Data brief: net spin moment per atom and density of states near the Fermi level of crystals that contain gadolinium

This brief covers 10 crystals that contain gadolinium. For each, it gives net spin moment per atom and density of states near the Fermi level. The values come from LDA calculations run in FLEUR MaX-R8.1. These calculations start from structures relaxed with PBEsol.

<table>
<tr><th>crystal</th><th>net moment per atom (μB)</th><th>DOS within 0.2 eV of the Fermi level (states/eV per atom)</th></tr>
<tr><td>GdNi2 (cubic Laves)</td><td>0.0</td><td>0.508</td></tr>
<tr><td>GdPt2 (cubic Laves)</td><td>0.0</td><td>0.529</td></tr>
<tr><td>GdCo2 (cubic Laves)</td><td>0.0</td><td>1.350</td></tr>
<tr><td>GdMn2 (cubic Laves)</td><td>0.2</td><td>1.758</td></tr>
<tr><td>GdYSi4 (I-4m2)</td><td>1.1</td><td>0.499</td></tr>
<tr><td>GdIrSi3 (I4mm)</td><td>1.4</td><td>0.333</td></tr>
<tr><td>GdRh3B (Pm-3m)</td><td>1.4</td><td>0.689</td></tr>
<tr><td>GdRu2Ge2 (I4/mmm)</td><td>1.4</td><td>0.598</td></tr>
<tr><td>GdSn3 (Cu3Au type)</td><td>1.7</td><td>0.729</td></tr>
<tr><td>GdScIn (P6_3/mmc)</td><td>2.5</td><td>1.487</td></tr>
</table>

No clear trend links the net spin moment per atom to the density of states near the Fermi level here. The density of states near the Fermi level spans from 0.333 states/eV per atom for GdIrSi3 to 1.758 states/eV per atom for GdMn2.